### Calculated elastic constant C44, density and volume per atom of crystals of the Cu3Au type

Calculations with GPAW at the r2SCAN level yielded the elastic constant C44, density and volume per atom reported below for 9 crystals of the Cu3Au type.

| crystal | C44 (GPa) | density (g/cm³) | volume per atom (Å³) |
|---|---|---|---|
| FePd3 | 95.9 | 10.7 | 14.5 |
| TiZn3 | 85.2 | 6.9 | 14.6 |
| ZrZn3 | 78.3 | 7.3 | 16.4 |
| YAl3 | 69.8 | 3.7 | 19.1 |
| MnAg3 | 53.6 | 9.2 | 17.2 |
| YGa3 | 42.8 | 6.5 | 19.1 |
| LiAu3 | 35.2 | 15.0 | 16.6 |
| YIn3 | 29.4 | 7.4 | 24.4 |
| YTl3 | 21.3 | 11.1 | 26.3 |

Of all entries, FePd3 shows the highest elastic constant C44, 95.9 GPa, and YTl3 the lowest, 21.3 GPa. Across the table, the volume per atom generally runs opposite to the elastic constant C44: where the elastic constant C44 is higher, the volume per atom is usually smaller. Not all pairs follow the trend. For YAl3, the elastic constant C44 is higher than for LiAu3 (69.8 GPa against 35.2 GPa), while the volume per atom of YAl3 (19.1 Å³) is larger than that of LiAu3 (16.6 Å³). The series YAl3 69.8 GPa, YGa3 42.8 GPa, YIn3 29.4 GPa, YTl3 21.3 GPa shows an elastic constant C44 that decreases with every step down the group of the changing element. A mean elastic constant C44 of 40.8 GPa is found for the 4 crystals that contain yttrium, against 69.6 GPa for the remaining crystals.